Listed here are 8 crystals that contain germanium with their volume per atom and formation energy. These are calculated values, obtained with PBE+D3(BJ) in the unnamed plane-wave code, not measurements. Unlike the other columns, the mean atomic mass was not calculated but simply taken from the formula.

| crystal | structure | volume per atom (Å³) | formation energy (eV/atom) | mean atomic mass (u) |
|---|---|---|---|---|
| GePbAs2 | R3m | 30.0 | 0.16 | 107 |
| Ga4GeTe8 | C2/m | 33.4 | -0.07 | 106 |
| Ge4TeSeS6 | Pm | 20.9 | -0.26 | 57 |
| Cd2Ge2P3Cl3 | C2/m | 20.9 | -0.30 | 57 |
| Ga4GeSe8 | C2/m | 25.2 | -0.35 | 76 |
| GeSO | P4/nmm | 13.5 | -0.42 | 40 |
| Ga4GeS8 | C2/m | 20.8 | -0.57 | 47 |
| Ga4GeO8 | C2/m | 11.1 | -1.85 | 37 |

Broadly, the mean atomic mass follows the volume per atom: a larger volume per atom mostly goes with a higher mean atomic mass. Compare Ga4GeTe8 with GePbAs2: the volume per atom of Ga4GeTe8 is larger (33.4 Å³ against 30.0 Å³), while its mean atomic mass is lower (106 u against 107 u). This runs against the tendency. Among these crystals the volume per atom is largest for Ga4GeTe8 and smallest for Ga4GeO8, with values of 33.4 Å³ and 11.1 Å³.